Crystals of four elements: calculated effective hole mass, formation energy and effective electron mass

Below are effective hole mass, formation energy and effective electron mass for 19 crystals of four elements. All numbers come from PBEsol calculations run in VASP.

| crystal | structure | hole mass (mₑ) | formation energy (eV/atom) | electron mass (mₑ) |
|---|---|---|---|---|
| GaIn2BN4 | P3m1 | 0.258 | −0.05 | 0.1 |
| MgCd3Se2S2 | R3m | 0.281 | −0.76 | 0.1 |
| Mg2GaAgSe4 | I-42m | 0.408 | −0.81 | 0.1 |
| Mg3Zn4HgS8 | R3m | 0.465 | −0.94 | 0.2 |
| Ba8As4H2O | I4/mmm | 0.296 | −1.15 | 0.2 |
| ZnHgPb2S4 | Cm | 1.047 | −0.41 | 0.2 |
| SiGeSn2O8 | Cmmm | 1.355 | −1.95 | 0.2 |
| CsKCdSe2 | P-4m2 | 1.136 | −0.63 | 0.3 |
| ScGa2InN4 | R-3m | 0.703 | −0.55 | 0.3 |
| KYCdAs2 | Cmc2_1 | 0.362 | −0.71 | 0.3 |
| AlAgGe2O6 | R-3 | 2.886 | −1.78 | 0.4 |
| Sr2HfSnS6 | P-3m1 | 0.591 | −1.34 | 0.4 |
| Cu4Bi3SbS8 | Pm | 1.132 | −0.31 | 0.5 |
| ScBiSO2 | I4mm | 0.642 | −1.98 | 0.5 |
| Zr3TiPd4Sn4 | P-43m | 0.666 | −0.78 | 0.6 |
| KNa2TlF6 | Fm-3m | 1.797 | −2.20 | 0.7 |
| CsCSN | Pnma | 4.346 | −0.47 | 0.9 |
| Al2PbB2O7 | R32 | 2.991 | −2.53 | 1.6 |
| Y2TiPbO6 | R32 | 4.342 | −2.75 | 2.4 |

The effective electron mass mostly follows the effective hole mass: the larger the one, the larger the other, with some exceptions. SiGeSn2O8 and Sr2HfSnS6 go against this: SiGeSn2O8 has the larger effective hole mass (1.355 mₑ against 0.591 mₑ), yet its effective electron mass is smaller, 0.2 mₑ against 0.4 mₑ. Between GaIn2BN4 (0.258 mₑ) and CsCSN (4.346 mₑ) lies the whole spread of effective hole mass in this table. With effective hole masses of 4.346 mₑ and 4.342 mₑ, CsCSN and Y2TiPbO6 are close, but their effective electron masses of 0.9 mₑ and 2.4 mₑ are not.

Some of these crystals exist only on paper. Calculations like these cannot say which ones can be made.